This table records the elastic constant C12 and mean nearest-neighbour distance calculated for 10 crystals that contain oxygen. MACE 0.3.16 was used with MACE-MPA-0+D3(BJ) throughout.

| crystal | structure | C12 (GPa) | mean nearest-neighbour distance (Å) |
|---|---|---|---|
| LaScIn2O6 | P-3m1 | 130.02 | 2.1603 |
| ScInO3 | R32 | 140.12 | 2.1063 |
| Cs2MgS2O6 | R-3m | 46.49 | 1.8950 |
| GePbCO | P3m1 | 75.23 | 2.0415 |
| SrZrO3 | P4/mbm | 88.84 | 2.2105 |
| Ta2W2O11 | R-3m | 72.38 | 1.8433 |
| SnO2 | rutile | 152.55 | 2.0743 |
| Na2ScH4ClO4 | P4/nmm | 26.93 | 1.4145 |
| KLaHfSnO6 | P4/mmm | 79.68 | 2.1991 |
| HfTiPb2O6 | P4mm | 83.63 | 2.0605 |

The mean nearest-neighbour distance tended to follow the elastic constant C12. Crystals whose elastic constant C12 was higher generally showed a larger mean nearest-neighbour distance. One counterexample was SnO2, whose elastic constant C12 of 152.55 GPa was higher than that of SrZrO3, at 88.84 GPa. Its mean nearest-neighbour distance, 2.0743 Å, was nevertheless smaller than the 2.2105 Å found for SrZrO3. A further exception was found for ScInO3 and KLaHfSnO6: ScInO3 had the higher elastic constant C12 (140.12 GPa against 79.68 GPa), yet its mean nearest-neighbour distance was smaller than that of KLaHfSnO6 (2.1063 Å against 2.1991 Å). The highest elastic constant C12 in the table, 152.55 GPa, was found for SnO2. The lowest, 26.93 GPa, was found for Na2ScH4ClO4.